Data for crystals that contain selenium: mean nearest-neighbour distance and density

The following table contains calculated values of the mean nearest-neighbour distance and density for 16 crystals that contain selenium. The calculations were carried out in the unnamed plane-wave code with PBEsol. The mean atomic mass is included for reference. It is obtained from the formula, not from the calculations.

```
crystal	mean nearest-neighbour distance (Å)	mean atomic mass (u)	density (g/cm³)
Mg2ZnSe2S (Cmc2_1)	2.4078	50.67	3.562
Zn6SeS5 (P3m1)	2.3291	52.63	4.430
VGaSe4 (I-4)	2.3016	72.76	4.814
SnSe2 (Pbca)	2.5850	92.22	5.413
Cd5Te2SeS2 (R3m)	2.6014	96.03	5.502
Ga2CuAgTe2SeS (P1)	2.4070	84.64	5.733
BeCu2GeTe3Se (P1)	2.3743	83.81	5.885
Cd3Se4 (C2/m)	2.5944	93.30	6.296
NbVSe4 (P2_1/c)	2.4873	76.62	6.396
La2Mn2Se2O3 (I4/mmm)	2.3320	65.96	6.401
CdCuSeS (R3m)	2.5333	71.75	6.699
PbSeS (Ima2)	2.5079	106.08	7.176
LuSe (zinc blende)	2.6685	126.97	7.207
ZnAu2SnSe4 (I-4)	2.5015	111.74	7.291
Fe2Te3Se (Pm)	2.4519	95.58	8.230
Pb2TeSe (P4/mmm)	3.1391	155.24	8.321
```

The mean nearest-neighbour distance ranges from 2.3016 Å for VGaSe4 to 3.1391 Å for Pb2TeSe. A higher mean atomic mass tends to go with a larger mean nearest-neighbour distance in this table. VGaSe4 and Mg2ZnSe2S run against this tendency. Although VGaSe4 has the higher mean atomic mass (72.76 u, compared with 50.67 u for Mg2ZnSe2S), its mean nearest-neighbour distance of 2.3016 Å is smaller than the 2.4078 Å of Mg2ZnSe2S. Ga2CuAgTe2SeS and CdCuSeS constitute a further counterexample. The higher mean atomic mass is obtained for Ga2CuAgTe2SeS, at 84.64 u compared with 71.75 u for CdCuSeS. Nevertheless, the mean nearest-neighbour distance of Ga2CuAgTe2SeS (2.4070 Å) is smaller than the 2.5333 Å calculated for CdCuSeS.